The table lists the band gaps of 8 crystals of three elements, calculated with SCAN in GPAW. r2SCAN provides the relaxed crystal structures that these calculations start from. The formula alone fixes the mean atomic mass, so this column does not depend on the calculations.

\begin{tabular}{lrr}
\hline
crystal & mean atomic mass (u) & band gap (eV) \\
\hline
LuGaO3 (R3m) & 59 & 1.68 \\
HfGe3O8 (C2/m) & 44 & 2.57 \\
V2SnC (P6\_3/mmc) & 58 & 0.00 \\
Cs2GeCl6 (Fm-3m) & 61 & 2.55 \\
BaAlSi (P-6m2) & 64 & 0.00 \\
BaTiS3 (cubic perovskite) & 56 & 0.00 \\
HfWO5 (Pmc2\_1) & 63 & 1.18 \\
TiVSi4 (F222) & 35 & 0.00 \\
\hline
\end{tabular}

The data give no clear link between the band gap and the mean atomic mass. Splitting the table, we find a mean band gap of 1.81 eV for the 3 crystals that contain oxygen and of 0.51 eV for all others.